For 9 crystals that contain palladium, the following table gives the Poisson's ratio, product of resistivity and mean free path and Drude plasma energy as calculated with PBE in VASP 6.6.1.

| crystal | structure | Poisson's ratio | resistivity × mean free path (×10⁻¹⁶ Ω m²) | Drude plasma energy (eV) |
|---|---|---|---|---|
| MnPd | P4/mmm | 0.33 | 10.90 | 5.988 |
| AuPd | P4/mmm | 0.38 | 9.73 | 6.254 |
| LiPd2Sn | Heusler | 0.40 | 8.46 | 7.231 |
| Cu3Pd | Cu3Au type | 0.35 | 8.20 | 6.850 |
| Al2Pd | antifluorite | 0.36 | 7.98 | 8.260 |
| NiPd | P-3m1 | 0.37 | 6.07 | 5.612 |
| Pd3Rh | Cu3Au type | 0.34 | 4.23 | 7.228 |
| PdPt3 | Cu3Au type | 0.38 | 4.21 | 7.441 |
| PdIr3 | Cu3Au type | 0.30 | 3.74 | 8.012 |

We find no clear connection between the Poisson's ratio and the product of resistivity and mean free path of these crystals. LiPd2Sn has the highest Poisson's ratio in the table, 0.40, and PdIr3 has the lowest, 0.30.